We calculate the lattice parameter a, formation energy and density of 11 crystals of space group Pm-3m that contain carbon with PBE, running VASP 6.6.1, and collect the results in this table. We derive the mean atomic mass from the chemical formula, not from the calculations.

| crystal | a (Å) | formation energy (eV/atom) | mean atomic mass (u) | density (g/cm³) |
|---|---|---|---|---|
| Gd3SnC | 4.948 | -0.639 | 120.49 | 8.3 |
| Gd3InC | 4.979 | -0.493 | 119.72 | 8.1 |
| Hf4CN3 | 4.562 | -1.614 | 96.00 | 13.4 |
| Ta3MoC4 | 4.453 | -0.454 | 85.86 | 12.9 |
| Ru4C | 3.997 | 0.382 | 83.26 | 10.8 |
| Nb4C3N | 4.466 | -0.728 | 52.71 | 7.9 |
| Zr4CN3 | 4.624 | -1.587 | 52.37 | 7.0 |
| Ti3TaC4 | 4.376 | -0.886 | 46.57 | 7.4 |
| V4C | 3.969 | -0.139 | 43.16 | 5.7 |
| Ti4CN3 | 4.268 | -1.553 | 30.69 | 5.2 |
| YC6 | 4.030 | 1.998 | 23.00 | 4.1 |

V4C shows the smallest lattice parameter a (3.969 Å), while Gd3InC shows the largest (4.979 Å). The data show a tendency for the mean atomic mass to follow the lattice parameter a, so crystals with a larger lattice parameter a mostly show a higher mean atomic mass. Compare Zr4CN3 with Ta3MoC4: Zr4CN3 has a larger lattice parameter a (4.624 Å against 4.453 Å), and still its mean atomic mass is lower (52.37 u against 85.86 u).